Crystals of space group I4/mcm that contain selenium: minimum optical phonon frequency and lattice parameter a

The minimum optical phonon frequency and lattice parameter a of 11 crystals of space group I4/mcm that contain selenium were calculated with PET-OMAD-S in UPET 0.3.1 and are tabulated below.

| crystal | min. optical phonon at Γ (cm⁻¹) | a (Å) |
|---|---|---|
| NaInSe2 | 53.52 | 7.63 |
| InAgSe2 | -61.68 | 7.38 |
| KInSe2 | 62.32 | 8.01 |
| CsInSe2 | 47.72 | 8.52 |
| GaTlSe2 | 16.76 | 7.96 |
| InSbSe2 | -37.48 | 7.65 |
| NaPdPSe4 | 32.34 | 7.46 |
| InSe | -30.95 | 7.93 |
| LiInSe2 | -134.20 | 7.38 |
| ZnPbSe2 | -39.25 | 7.40 |
| AlInSe2 | -109.41 | 7.62 |

A higher minimum optical phonon frequency tends to go with a larger lattice parameter a. The tendency does not hold for NaInSe2 and GaTlSe2: the minimum optical phonon frequency of NaInSe2 is higher (53.52 cm⁻¹ against 16.76 cm⁻¹), while its lattice parameter a is smaller (7.63 Å against 7.96 Å). A second deviation occurs between NaPdPSe4 and InSbSe2, where the higher minimum optical phonon frequency belongs to NaPdPSe4 (32.34 cm⁻¹ against -37.48 cm⁻¹) but the lattice parameter a of NaPdPSe4, 7.46 Å, is smaller than that of InSbSe2, 7.65 Å. By convention, the table gives imaginary phonon frequencies as negative numbers, and a structure showing one is unstable in this form.